**Densities of states at the Fermi level of crystals of three elements**

The densities of states at the Fermi level below are computed values. We got them with LDA in GPAW 26.7.0, for 8 crystals of three elements. One column doesn't come from the calculations: the mean atomic mass. You get that from the formula.

```
crystal           mean atomic mass (u)  DOS at the Fermi level (states/eV per atom)
LiAuSb (P4/nmm)                  108.6                                         0.45
AuPdSb (P4/nmm)                  141.7                                         0.48
NiPdSi2 (Pmn2_1)                  55.3                                         0.29
GaAuSb (P4/nmm)                  129.5                                         0.51
CuAg2Sn (P2_1/m)                  99.5                                         0.24
MnAuSb (P4/nmm)                  124.6                                         0.60
InCuO (Cmme)                      64.8                                         0.10
InCuSe (Cmme)                     85.8                                         0.25
```

Put the mean atomic mass next to the density of states at the Fermi level. Mostly, when one goes up, so does the other. The trend isn't perfect. Compare AuPdSb with MnAuSb. Mean atomic mass: 141.7 u and 124.6 u. Density of states at the Fermi level: 0.48 states/eV per atom and 0.60 states/eV per atom. So AuPdSb has the higher mean atomic mass, but its density of states at the Fermi level is lower. Put CuAg2Sn and NiPdSi2 side by side as well. Mean atomic mass: 99.5 u for CuAg2Sn, 55.3 u for NiPdSi2. So CuAg2Sn is the one with the higher mean atomic mass. Density of states at the Fermi level: 0.24 states/eV per atom for CuAg2Sn, 0.29 states/eV per atom for NiPdSi2. Here the density of states at the Fermi level of CuAg2Sn is the lower one. Mean density of states at the Fermi level: 0.51 states/eV per atom for the 4 crystals that contain antimony, 0.22 states/eV per atom for the others.